**Electron affinity and ionisation energy of films that contain cadmium**

The table lists the electron affinity and ionisation energy of 9 films that contain cadmium, calculated with HSEsol in VASP. The calculations start from structures already relaxed with PBE.

| crystal | crystal structure | film | electron affinity (eV) | ionisation energy (eV) |
|---|---|---|---|---|
| CdS(11-20) | NiAs type | 11.5 Å | 4.57 | 6.83 |
| HgCdSe2(11-20) | P3m1 | 6.6 Å | 4.26 | 6.33 |
| CdSe(110) | zinc blende | 8.8 Å | 4.22 | 6.38 |
| Cd2Si2BiAs3(11-20) | – | 8 Å, Bi at the surface | 4.13 | 4.81 |
| CdPdO2(110) | Pmna | 5.3 Å | 4.12 | 6.22 |
| Cd2TeSe(11-20) | P3m1 | 11.3 Å | 4.12 | 6.06 |
| MgCdSe2(11-20) | P3m1 | 8.6 Å | 3.85 | 6.75 |
| CdHgSeS(11-20) | P3m1 | 4.3 Å | 3.78 | 6.44 |
| ZnCdTe2(11-20) | P3m1 | 4.5 Å | 3.04 | 6.21 |

CdS(11-20) has the highest ionisation energy in the table, 6.83 eV, and Cd2Si2BiAs3(11-20) the lowest, 4.81 eV. Sorting by the electron affinity leaves the ionisation energy without any clear pattern. Cd2Si2BiAs3(11-20) and CdPdO2(110) have nearly the same electron affinity (4.13 eV and 4.12 eV) but clearly different ionisation energies (4.81 eV and 6.22 eV).